**Change in volume per atom and density of states near the Fermi level of point defects in crystals that contain iridium**

Here 10 point defects in crystals that contain iridium appear with their change in volume per atom and density of states near the Fermi level, each computed with PBE using VASP.

```
crystal	crystal structure	defect	change in volume (%)	DOS within 0.4 eV of the Fermi level (states/eV per atom)
Ti6Al16Ir7	Fm-3m	Zr-doped, cell of 29 atoms	0.78	0.5
CoIr2Si6	P-3m1	As-doped, cell of 36 atoms	0.74	0.4
PtIr3	Cmmm	Ag-doped, cell of 32 atoms	0.26	1.2
HfIrRu2O8	P2/m	12.5% N	0.16	0.5
HfIr3	Cu3Au type	Pt-doped, cell of 32 atoms	0.15	0.7
Ir	hcp	2.78% Mn	-0.43	1.2
Pt4Ir	I4/m	25% Ga	-0.77	1.0
AlCu6Ir	P4/mmm	Ni-doped, cell of 32 atoms	-0.86	0.4
Al8Cu6IrRu	Cmmm	16.7% Ni	-1.51	0.2
IrRuSi4	P4/mmm	Fe-doped, cell of 24 atoms	-1.84	0.5
```

- Of all entries, Zr-doped Ti6Al16Ir7 reaches the largest change in volume per atom (0.78 %), while Fe-doped IrRuSi4 stays at the smallest (-1.84 %).
- Across these crystals, the change in volume per atom does not follow the density of states near the Fermi level in any clear way.
- The 3 crystals that contain ruthenium have a mean change in volume per atom of -1.06 %, the others one of -0.02 %.